### Computed longitudinal speed of sound and elastic constant C12: crystals that contain germanium

Using the unnamed code with HSE06, we computed longitudinal speed of sound and elastic constant C12 for 10 crystals that contain germanium. The values follow.

```
crystal                longitudinal speed of sound (km/s)  C12 (GPa)
TiMnIrGe (F-43m)                                    6.087     158.90
AlCo2Ge2 (P-3m1)                                    5.851      73.08
ZrMnIrGe (F-43m)                                    5.547     145.33
TiPtGe (half-Heusler)                               5.187     141.73
HfMnIrGe (F-43m)                                    5.088     149.40
CdRe3Ge2 (P6/mmm)                                   5.067     158.37
Sr6SiGeO2 (P4/mmm)                                  4.991      22.34
TaGe (rock salt)                                    4.761      49.03
SrCuPdGe2 (I-4m2)                                   4.350      30.52
SrCuAgGe2 (I-4m2)                                   4.293      24.07
```

Of all entries, TiMnIrGe has the highest longitudinal speed of sound, at 6.087 km/s, and SrCuAgGe2 the lowest, at 4.293 km/s. Where the longitudinal speed of sound is higher, the elastic constant C12 is usually higher too. Compared with CdRe3Ge2, AlCo2Ge2 has a higher longitudinal speed of sound (5.851 km/s, 5.067 km/s) and still a lower elastic constant C12 (73.08 GPa, 158.37 GPa). The series TiMnIrGe 6.087 km/s, ZrMnIrGe 5.547 km/s, HfMnIrGe 5.088 km/s shows a longitudinal speed of sound that falls at every step down the group.

Some of these crystals exist only on paper, and calculations of this kind do not show which can be made.